# Mean nearest-neighbour distance, density of states near the Fermi level and Fermi velocity of crystals of space group P6_3/mmc

Below are 7 crystals of space group P6_3/mmc. Their mean nearest-neighbour distance, density of states near the Fermi level and Fermi velocity come from calculations with LDA in CP2K 2026.2.

```
crystal  mean nearest-neighbour distance (Å)  DOS within 0.2 eV of the Fermi level (states/eV per atom)  mean Fermi velocity (×10⁵ m/s)
Ag                                    2.8473                                                        0.3                            13.8
Al                                    2.7898                                                        0.4                            12.9
Cu                                    2.4981                                                        0.3                            10.1
BiI                                   3.1405                                                        1.0                             5.1
AlP                                   2.3268                                                        0.2                             4.5
CoSi                                  2.2026                                                        0.8                             3.5
CoGe                                  2.2702                                                        0.9                             3.3
```

In most cases, a higher Fermi velocity goes with a larger mean nearest-neighbour distance. There may be exceptions. The trend does not hold for Al and BiI. Al has a Fermi velocity of 12.9 ×10⁵ m/s and BiI one of 5.1 ×10⁵ m/s. Still, the mean nearest-neighbour distance of Al is smaller: 2.7898 Å against 3.1405 Å. Ag has the highest Fermi velocity in the table, at 13.8 ×10⁵ m/s. CoGe has the lowest Fermi velocity, at 3.3 ×10⁵ m/s.